The following 19 crystals that contain tantalum were calculated with PBEsol in VASP, and the table gives their c-axis Drude plasma energies. The column of mean atomic mass is included for reference and is determined by composition alone.

| crystal | mean atomic mass (u) | c-axis Drude plasma energy (eV) |
|---|---|---|
| TaMo (P4/nmm) | 138.45 | 7.327 |
| HfTaNbSi3 (I4mm) | 89.43 | 5.140 |
| Ta3C2 (P-3m1) | 113.37 | 3.531 |
| Ti2TaC2N (P-3m1) | 52.45 | 6.076 |
| Ta3WC2 (P3m1) | 125.12 | 4.913 |
| TaNb (CsCl type) | 136.93 | 9.209 |
| TaRhRu2 (P4/mmm) | 121.50 | 7.079 |
| TiTaVN3 (P-6) | 53.63 | 3.833 |
| Zr2Ta2CN (P3m1) | 95.06 | 2.523 |
| TaN (P-62m) | 97.48 | 3.261 |
| Ta2NbSiC2 (I4mm) | 84.49 | 1.240 |
| TaNbCN (P3m1) | 74.97 | 5.093 |
| ZrTaN (P4/nmm) | 95.39 | 4.266 |
| TaWMo (I4mm) | 153.58 | 6.531 |
| TaRe (P4/nmm) | 183.58 | 4.319 |
| TiTa2C3 (P-3m1) | 74.30 | 6.743 |
| HfTaNb2C2 (P3m1) | 94.88 | 2.916 |
| ZrTa2C3 (P-3m1) | 81.53 | 6.371 |
| TaSiGe2 (R-3m) | 88.57 | 5.705 |

Sorting the crystals by c-axis Drude plasma energy gives no systematic ordering of the mean atomic mass. At the upper end of the c-axis Drude plasma energy range is TaNb with 9.209 eV. At the lower end is Ta2NbSiC2 with 1.240 eV.